Worked example with crystals of four elements: effective hole mass, minimum direct gap and effective electron mass

In this example, VASP and SCAN were used to calculate the effective hole mass, minimum direct gap and effective electron mass for 12 crystals of four elements, and the results are collected in the table below. For the geometry, the structures were taken as relaxed earlier with PBEsol. Unlike the other columns, the mean atomic mass comes from the formula alone, not from the calculations.

\begin{tabular}{lrrrr}
\hline
crystal & mean atomic mass (u) & hole mass (mₑ) & minimum direct gap (eV) & electron mass (mₑ) \\
\hline
ScAlGa2N4 (P-42m) & 33 & 1.6 & 3.32 & 0.27 \\
Hf2SiGeO8 (Pm) & 49 & 1.8 & 3.14 & 0.50 \\
HfTiPb2O6 (R3m) & 74 & 0.6 & 3.13 & 1.30 \\
Sc2GaBN4 (P3m1) & 28 & 0.6 & 2.80 & 0.31 \\
Na2NbSbO6 (P4/mmm) & 36 & 1.6 & 2.34 & 0.26 \\
GaInBi2O6 (P-6m2) & 70 & 1.3 & 2.18 & 0.39 \\
Zn3Cd2SeS4 (R3m) & 63 & 0.4 & 1.26 & 0.16 \\
MgZn4Te2Se3 (R3m) & 78 & 0.3 & 1.20 & 0.14 \\
AlGaIn2S6 (P-6m2) & 52 & 1.1 & 0.82 & 0.15 \\
ScIn3B2N6 (Cm) & 41 & 0.4 & 0.71 & 0.21 \\
GaIn2BN4 (P3m1) & 46 & 0.3 & 0.66 & 0.13 \\
Al2In4SbP5 (Pm) & 66 & 0.2 & 0.60 & 0.12 \\
\hline
\end{tabular}

A quick scan shows that the minimum direct gap ranges from 0.60 eV for Al2In4SbP5 up to 3.32 eV for ScAlGa2N4. Next, compare effective electron mass and minimum direct gap. In this table, a larger effective electron mass usually goes along with a larger minimum direct gap. Not every pair follows it. Compare HfTiPb2O6 and ScAlGa2N4: the effective electron mass of HfTiPb2O6 is 1.30 mₑ, that of ScAlGa2N4 is 0.27 mₑ, but for the minimum direct gap we find 3.13 eV for HfTiPb2O6 and 3.32 eV for ScAlGa2N4, so the minimum direct gap of HfTiPb2O6 is smaller. Splitting the table into two groups helps. Those that contain indium, 5 crystals in all, average 0.99 eV in minimum direct gap, compared with 2.46 eV for the rest.

Remember that some of these crystals exist only on paper, and calculations of this kind do not show whether all of them can be made.